Table: maximum shift of a host atom and outward shift of the neighbours for point defects in crystals that contain tin

This table holds the maximum shift of a host atom and outward shift of the neighbours for 11 point defects in crystals that contain tin. None of it is measured: the numbers were computed with GFN1-xTB, using tblite.

```
crystal   crystal structure                                                       defect  max. shift of a host atom (Å)  mean outward shift of neighbours (Å)
Si4SnC5                 R3m            Sn-on-Si antisite (site 3 of 4), cell of 30 atoms                           0.22                                  0.20
SiSn                   P3m1           Si-on-Sn antisite (next to 4 Sn), cell of 24 atoms                           0.63                                 -0.32
SiGe6Sn5               P31m                   Sn vacancy (site 1 of 2), cell of 35 atoms                           0.48                                 -0.40
Si2Ge3Sn               P3m1            Sn-on-Si antisite (site 1 of 2), cell of 24 atoms                           0.22                                  0.17
SiSn5                 P-3m1                   Sn vacancy (site 5 of 5), cell of 35 atoms                           0.88                                 -0.86
Ge2Sn                  P3m1                   Ge vacancy (site 7 of 8), cell of 35 atoms                           0.13                                 -0.01
Ge3Sn                  Fmm2  Sn-on-Ge antisite (next to 2 Ge and 2 Sn), cell of 32 atoms                           0.20                                  0.16
SiSn3                 P-4m2           Si-on-Sn antisite (next to 4 Sn), cell of 32 atoms                           0.18                                 -0.17
Ge5Sn                    Cm                   Sn vacancy (site 2 of 2), cell of 35 atoms                           0.46                                 -0.29
GeSn3                  P2/m                                 Ge vacancy, cell of 31 atoms                           2.02                                 -0.49
Si3Sn                   R3m                          Si-on-Sn antisite, cell of 28 atoms                           0.24                                 -0.21
```

Where the outward shift of the neighbours is larger, the maximum shift of a host atom is usually smaller. Take the Sn-on-Si antisite in Si4SnC5 (outward shift of the neighbours 0.20 Å, maximum shift of a host atom 0.22 Å) and the Ge vacancy in Ge2Sn (outward shift of the neighbours -0.01 Å, maximum shift of a host atom 0.13 Å). The first has the larger outward shift of the neighbours, but its maximum shift of a host atom is larger, which goes against the trend. No crystal in the table has a maximum shift of a host atom above that of the Ge vacancy in GeSn3 (2.02 Å) or below that of the Ge vacancy in Ge2Sn (0.13 Å).